Distance to the site's neighbours, substitution energy and density of states near the Fermi level across arsenic-doped crystals

The table below lists the distance to the site's neighbours, substitution energy and density of states near the Fermi level of 8 arsenic-doped crystals, all calculated with r2SCAN+D3(BJ) in the unnamed plane-wave code.

```
crystal      crystal structure                      defect  mean distance to neighbours (Å)  substitution energy (eV)  DOS within 0.4 eV of the Fermi level (states/eV per atom)
WMo2SnTe8                   Pm  As-doped, cell of 24 atoms                            2.570                       0.5                                                        0.4
Hf3Te4S2                  P3m1  As-doped, cell of 36 atoms                            2.610                       0.8                                                        0.1
TiMo3Te2Se6               Imm2  As-doped, cell of 24 atoms                            2.509                       1.5                                                        0.5
TaSe2                    P-6m2  As-doped, cell of 36 atoms                            2.554                       1.6                                                        0.6
NbS2                 CdI2 type  As-doped, cell of 27 atoms                            2.583                       1.7                                                        0.5
Zr3PtTe4S4                  Pm  As-doped, cell of 24 atoms                            2.635                       1.9                                                        0.2
ZrTiSe4                   P2/m  As-doped, cell of 24 atoms                            2.603                       1.9                                                        0.2
NbMoS4                      Cm  As-doped, cell of 36 atoms                            2.572                       2.1                                                        0.5
```

Taken across the table, the crystals with the higher density of states near the Fermi level mostly show the smaller distance to the site's neighbours. Compare As-doped NbS2 and As-doped WMo2SnTe8. Although As-doped NbS2 has the higher density of states near the Fermi level (0.5 states/eV per atom, with 0.4 states/eV per atom for As-doped WMo2SnTe8), its distance to the site's neighbours is larger, at 2.583 Å against 2.570 Å. The density of states near the Fermi level is highest for As-doped TaSe2 (0.6 states/eV per atom) and lowest for As-doped Hf3Te4S2 (0.1 states/eV per atom). All defects are taken as neutral. Defect energies refer to exchange of atoms with the pure elements.